## Barium-doped crystals: calculated change in volume per atom, distance to the site's neighbours, substitution energy and maximum gap near the Fermi level

This table gives the change in volume per atom, distance to the site's neighbours, substitution energy and maximum gap near the Fermi level of 9 barium-doped crystals, as obtained from HSE06 calculations carried out in the unnamed plane-wave code.

\begin{tabular}{lrrrrrr}
\hline
crystal & crystal structure & defect & change in volume (\%) & mean distance to neighbours (Å) & substitution energy (eV) & max. gap near the Fermi level (eV) \\
\hline
SrGa2Te4 & Cccm & Ba-doped, cell of 28 atoms & 1.711 & 3.58 & -0.41 & 1.21 \\
SrTiO3 & I4/mcm & Ba-doped, cell of 40 atoms & 6.914 & 2.32 & 11.67 & 1.89 \\
KNbO3 & Amm2 & Ba-doped, cell of 30 atoms & -1.462 & 2.81 & -1.81 & 2.95 \\
MgO2 & Pa-3 & Ba-doped, cell of 48 atoms & 5.022 & 2.53 & 1.89 & 5.78 \\
SrSiO3 & cubic perovskite & Ba-doped, cell of 40 atoms & 1.361 & 2.63 & 1.45 & 4.65 \\
Na2Ge3P3 & C2/m & Ba-doped, cell of 32 atoms & 2.359 & 3.47 & -0.28 & 1.52 \\
CaWO4 & I4\_1/a & Ba-doped, cell of 24 atoms & 7.362 & 2.66 & 0.48 & 5.95 \\
Hf3N4 & I-43d & Ba-doped, cell of 28 atoms & 9.877 & 2.66 & 6.42 & 2.28 \\
ZrO2 & P4\_2/nmc & Ba-doped, cell of 48 atoms & 3.651 & 2.57 & 7.00 & 5.45 \\
\hline
\end{tabular}

Looking down the table, one sees that the distance to the site's neighbours mostly runs opposite to the substitution energy: crystals with a higher substitution energy usually have a smaller distance to the site's neighbours. A comparison of Ba-doped Hf3N4 with Ba-doped SrSiO3 runs against this tendency: Ba-doped Hf3N4 has a higher substitution energy (6.42 eV against 1.45 eV), and yet its distance to the site's neighbours, 2.66 Å, is larger than the 2.63 Å of Ba-doped SrSiO3. The substitution energy ranges from −1.81 eV for Ba-doped KNbO3 to 11.67 eV for Ba-doped SrTiO3.